Below are 11 crystals of space group R-3m. For each one, the table gives elastic constant C12, minimum optical phonon frequency and formation energy. The values come from PET-OMAD-S calculations in UPET 0.3.1.

```
crystal,C12 (GPa),min. optical phonon at Γ (cm⁻¹),formation energy (eV/atom)
ZrTi4N5,145,125,-1.9383
RbLaS2,26,69,-1.7865
Sc4GaN5,106,98,-1.7056
Ti3Nb2N5,157,114,-1.6517
HfTaC2,141,125,-0.9117
Rb4HgP2,10,35,-0.3494
Mg4GaSb,25,69,-0.2394
GaInSb2,36,62,0.0209
TaW2C,197,69,0.0210
Zn4GaHgOs2,140,40,0.3729
In2TeC,61,55,0.6125
```

The mean minimum optical phonon frequency is 112 cm⁻¹ for the 3 crystals that contain nitrogen, and 66 cm⁻¹ for the others. Sort the crystals by minimum optical phonon frequency. The formation energy then mostly falls along the list. So a higher minimum optical phonon frequency tends to go with a lower formation energy. HfTaC2 and RbLaS2 are one exception. The minimum optical phonon frequency of HfTaC2 is higher (125 cm⁻¹ against 69 cm⁻¹). But its formation energy is higher (-0.9117 eV/atom against -1.7865 eV/atom). TaW2C versus Rb4HgP2 is likewise an exception. Minimum optical phonon frequency: 69 cm⁻¹ for TaW2C, 35 cm⁻¹ for Rb4HgP2. So TaW2C has the higher minimum optical phonon frequency. Formation energy: 0.0210 eV/atom for TaW2C, -0.3494 eV/atom for Rb4HgP2. So its formation energy is higher.